Work function and surface energy of films with (110) faces that contain copper

This table gives work function and surface energy for 15 films with (110) faces that contain copper. Calculations done in GPAW at the PBE level.

```
crystal        crystal structure    film  work function (eV)  surface energy (J/m²)
TiCu(110)                 P4/nmm   6.6 Å               4.254                    1.8
Cu(110)                      fcc  19.3 Å               4.305                    1.5
Al3InCu2(110)               Fmm2   4.3 Å               4.335                    0.9
MnAlInCu(110)               P4mm   6.3 Å               4.398                    1.0
CuAu(110)                 P4/mmm  12.3 Å               4.418                    1.4
AlCu(110)                 P4/mmm   8.2 Å               4.443                    1.1
TiNiCu(110)                 I4mm   6.6 Å               4.458                    1.7
Al4CuPt(110)                Cmme   8.9 Å               4.472                    1.1
CdCu2(110)                I4/mmm   8.7 Å               4.512                    1.0
ZnCu(110)              CsCl type   6.3 Å               4.575                    1.1
Al2NiCu(110)              P4/mmm   6.2 Å               4.638                    1.3
Al2CoCu(110)                Cmme   8.5 Å               4.654                    1.5
Co2Cu(110)                I4/mmm   3.6 Å               4.734                    2.1
CuPd(110)              CsCl type   8.5 Å               5.037                    1.4
Cu3Pt(110)                  Pmmm   4.3 Å               5.142                    1.4
```

In this table, surface energy does not track work function in any visible way.